Calculated net spin moment per atom and density of states near the Fermi level for crystals that contain cobalt

Here are 9 crystals that contain cobalt with their net spin moment per atom and density of states near the Fermi level. The values were calculated with LDA, using CP2K 2026.2.

| crystal | structure | net moment per atom (μB) | DOS within 0.2 eV of the Fermi level (states/eV per atom) |
|---|---|---|---|
| Fe2Co | Cmmm | 2.29 | 0.424 |
| MnCoSn | P6_3/mmc | 1.20 | 0.809 |
| MnCoSi | P6_3/mmc | 0.85 | 0.772 |
| CoNiSbI | P3m1 | 0.59 | 0.779 |
| AlCo | R-3m | 0.31 | 0.914 |
| ZnCo3C | Pm-3m | 0.19 | 0.812 |
| MgCo3C | Pm-3m | 0.18 | 0.761 |
| CoS | P4/nmm | 0.12 | 0.968 |
| CrCo2Ge | Heusler | 0.00 | 2.546 |

The density of states near the Fermi level is highest for CrCo2Ge (2.546 states/eV per atom) and lowest for Fe2Co (0.424 states/eV per atom). As a rough guide, the crystals whose net spin moment per atom is larger are mostly the ones whose density of states near the Fermi level is lower. Compare MnCoSn with MgCo3C: the net spin moment per atom is 1.20 μB for MnCoSn and 0.18 μB for MgCo3C, so MnCoSn has the larger net spin moment per atom. Even so, its density of states near the Fermi level of 0.809 states/eV per atom is higher than the 0.761 states/eV per atom of MgCo3C.